Using SevenNet-l3i5 in SevenNet, we calculated the volume per atom and density of 11 crystals that contain antimony, and the results are listed below. For mean atomic mass, the formula is all that is needed, so this column is not a calculated property.

```
crystal             mean atomic mass (u)  volume per atom (Å³)  density (g/cm³)
BSb (zinc blende)                     66                  18.4            5.974
Mg14SiSb (Amm2)                       31                  22.5            2.263
Ga2SbP (P3m1)                         73                  24.8            4.883
InAlSb2 (R3m)                         96                  33.2            4.825
Al5GaSb6 (Pm)                         78                  30.2            4.286
In4SbAs3 (P3m1)                      101                  31.3            5.352
Ni2SbAs (P-6m2)                       79                  16.1            8.090
NdSb (rock salt)                     133                  32.8            6.732
Ga2SbAs (P-4m2)                       84                  26.6            5.245
MgTiSb2S6 (R3)                        51                  22.8            3.699
Sr2NbSbO6 (P4/mmm)                    49                  14.5            5.556
```

Of all entries, InAlSb2 has the largest volume per atom at 33.2 Å³, and Sr2NbSbO6 has the smallest volume per atom at 14.5 Å³. On the whole, mean atomic mass and volume per atom go together here: where the mean atomic mass is higher, the volume per atom is usually larger too.

Exceptions exist. Take Ni2SbAs: its mean atomic mass, 79 u, is higher than that of MgTiSb2S6, 51 u. Yet its volume per atom, 16.1 Å³, is smaller than that of MgTiSb2S6, 22.8 Å³. A similar mean atomic mass does not guarantee a similar volume per atom. For Al5GaSb6 the values are 78 u and 30.2 Å³, for Ni2SbAs they are 79 u and 16.1 Å³.